## Maximum shift of a host atom, outward shift of the neighbours and defect formation energy for point defects in crystals that contain selenium

8 point defects in crystals that contain selenium are listed below with their maximum shift of a host atom, outward shift of the neighbours and defect formation energy. All values were calculated with PET-OMat-S+D3(BJ) in UPET.

| crystal | crystal structure | defect | max. shift of a host atom (Å) | mean outward shift of neighbours (Å) | defect formation energy (eV) |
|---|---|---|---|---|---|
| ZrHfSe2S2 | P-3m1 | S-on-Se antisite, cell of 24 atoms | 0.03 | -0.03 | -0.55 |
| W4SeS7 | P3m1 | S vacancy (site 5 of 7), cell of 47 atoms | 0.04 | -0.03 | 3.63 |
| W2SeS3 | P3m1 | W vacancy (next to 6 S), cell of 23 atoms | 0.06 | -0.02 | 6.19 |
| W2Mo2Se5S3 | P3m1 | S-on-Mo antisite (next to 6 Se), cell of 36 atoms | 0.10 | 0.07 | 4.47 |
| BiSb3Te3Se3 | R3m | Sb vacancy (site 2 of 3), cell of 29 atoms | 0.26 | -0.09 | 1.66 |
| InSe | P-6m2 | Se vacancy (site 1 of 2), cell of 31 atoms | 0.32 | -0.32 | 2.37 |
| Cd6Se5S | Cm | Cd vacancy (site 2 of 6), cell of 23 atoms | 0.32 | -0.15 | 3.48 |
| BiSb3Te4Se2 | Cm | Te vacancy (site 1 of 4), cell of 29 atoms | 0.32 | -0.17 | 1.61 |

A larger maximum shift of a host atom mostly goes with a smaller outward shift of the neighbours in this table. The S-on-Mo antisite in W2Mo2Se5S3 has a larger maximum shift of a host atom than the S-on-Se antisite in ZrHfSe2S2 (0.10 Å against 0.03 Å). Its outward shift of the neighbours is nevertheless larger: 0.07 Å against -0.03 Å.

Neutral defects only. The reference for exchanged atoms is the pure elements.